Formation energy, volume per atom and band gap across crystals that contain arsenic, computed values

Each of the 7 crystals that contain arsenic in the table was calculated with revPBE+D3(BJ) in VASP 6.6.1, and the columns give the formation energy, volume per atom and band gap that came out.

```
crystal             formation energy (eV/atom)  volume per atom (Å³)  band gap (eV)
In3Sb2As (Imm2)                          -0.02                32.412          0.000
In2SbAs (R3m)                            -0.03                31.399          0.000
Ga2SbAs (R3m)                            -0.14                25.499          0.000
AlInAsP (Pmm2)                           -0.27                23.668          1.192
GaAs (zinc blende)                       -0.28                22.570          0.619
Al4As3P (P-43m)                          -0.39                21.728          1.341
AlB5As6 (P-6m2)                           0.70                18.041          0.000
```

Crystals with a higher formation energy tend to have a smaller band gap, though this is not a strict rule. Compare AlInAsP with GaAs. Although AlInAsP has a higher formation energy (-0.27 eV/atom versus -0.28 eV/atom), its band gap is larger (1.192 eV versus 0.619 eV). AlB5As6 has the highest formation energy in the table, at 0.70 eV/atom, and Al4As3P has the lowest formation energy, at -0.39 eV/atom.